## Density of states near the Fermi level and work function across films that contain titanium

We calculated the density of states near the Fermi level and work function of 19 films that contain titanium with PBE+rVV10L, using VASP, and collected the results in the table below. The crystal structures were relaxed beforehand with PBE.

```
crystal          crystal structure                     film  DOS within 0.2 eV of the Fermi level (states/eV per atom)  work function (eV)
TiGe2(010)                    Fddd                    8.7 Å                                                       0.55                4.47
Ti3Ta2N5(110)                    –   8 Å, Ta at the surface                                                       0.58                4.19
TiAl4(001)                       –  10 Å, Al at the surface                                                       0.65                3.85
TiGa3(100)                  I4/mmm                    7.6 Å                                                       0.77                4.42
TiTaMo2Si4(100)                  –   8 Å, Ta at the surface                                                       0.60                4.55
TiAg2(0001)                      –  14 Å, Ti at the surface                                                       0.88                4.50
Ti2N(100)                   rutile                   19.8 Å                                                       0.74                3.42
TiW(010)                      Cmmm                   13.7 Å                                                       1.46                4.69
Hf2TiCN2(010)                 Imm2                    4.5 Å                                                       0.50                2.67
TiAl3Pt(001)                     –  10 Å, Pt at the surface                                                       0.77                4.80
TiMo(100)                     Cmmm                   14.3 Å                                                       1.33                3.81
ZrTiMo2Si4(100)                  –   8 Å, Zr at the surface                                                       0.63                3.92
TiSi2(001)                    Fddd                    6.4 Å                                                       0.93                3.87
TiN(001)                 rock salt                   12.8 Å                                                       0.37                3.02
TiNiSi(100)                   Pnma                   12.3 Å                                                       0.61                4.77
TiAl3Ga(001)                     –  10 Å, Ga at the surface                                                       0.65                4.12
HfTiN(100)                  Pmn2_1                    7.9 Å                                                       0.85                3.34
TiMoSi2(100)                     –   8 Å, Ti at the surface                                                       0.74                4.38
TiSnTe4(110)                  Imma                   11.4 Å                                                       0.49                4.77
```

Of all entries, TiW(010) has the highest density of states near the Fermi level (1.46 states/eV per atom) and TiN(001) the lowest density of states near the Fermi level (0.37 states/eV per atom). The work function and the density of states near the Fermi level show no clear relation in this table. TiW(010) and TiNiSi(100) are almost level in work function, at 4.69 eV and 4.77 eV. In density of states near the Fermi level they are well apart, at 1.46 states/eV per atom and 0.61 states/eV per atom.